Below are the electron affinity and band gap of 10 films that contain gallium. The calculations used SCAN as implemented in GPAW. All structures had been relaxed beforehand with PBE.

| crystal | crystal structure | film | electron affinity (eV) | band gap (eV) |
|---|---|---|---|---|
| Ga2O3(100) | C2/m | 18.2 Å | 4.940 | 2.503 |
| Al3GaAs3P(010) | Cm | 4.0 Å | 3.692 | 2.192 |
| GaP(10-10) | wurtzite | 13.4 Å | 3.876 | 1.628 |
| AlGa2As2P(11-20) | P3m1 | 8.0 Å | 4.060 | 1.420 |
| GaAs(110) | zinc blende | 8.1 Å | 3.911 | 1.284 |
| Ga3AsP2(010) | Imm2 | 17.8 Å | 4.165 | 1.198 |
| GaInN2(100) | Pmn2_1 | 10.2 Å | 4.691 | 1.019 |
| TaGaC2(11-20) | R3m | 8.6 Å | 3.655 | 0.758 |
| GaIn2N3(100) | I-4m2 | 5.2 Å | 4.768 | 0.617 |
| Ga3Sb2P(010) | Imm2 | 12.7 Å | 4.333 | 0.352 |

The electron affinity ranges from 3.655 eV for TaGaC2(11-20) to 4.940 eV for Ga2O3(100). In this table the electron affinity and the band gap show no clear relation.